**Crystals of space group Amm2: density and formation energy**

Calculations with PBE in VASP gave the density and formation energy listed here. The table holds 17 crystals of space group Amm2.

| crystal | density (g/cm³) | formation energy (eV/atom) |
|---|---|---|
| In3B5C | 5.795 | 0.43 |
| CoRu5Mo2 | 11.358 | -0.05 |
| KB2C6 | 1.744 | -0.08 |
| Al3GaSb3P | 4.119 | -0.22 |
| AlIn3As3P | 4.791 | -0.29 |
| YIrC2 | 9.245 | -0.35 |
| MgRu6As2P2 | 8.748 | -0.39 |
| Y2Al2SiGe | 4.581 | -0.66 |
| Zr3Co2WSi3 | 7.822 | -0.74 |
| BaNa3Sr2P3 | 3.269 | -0.80 |
| Ca2Ir2S5O | 5.910 | -1.02 |
| TaNb4N5 | 9.454 | -1.17 |
| Mg3ZnSeS3 | 2.802 | -1.23 |
| NbVTl6O8 | 7.087 | -1.56 |
| WMoTeO9 | 5.479 | -1.58 |
| MgV2SnO8 | 4.128 | -1.97 |
| LaLu2AlO6 | 7.752 | -3.26 |

Is formation energy related to density in this table? Not in any clear way. Zr3Co2WSi3 and LaLu2AlO6 have nearly the same density: 7.822 g/cm³ and 7.752 g/cm³. Their formation energy differs clearly: -0.74 eV/atom against -3.26 eV/atom.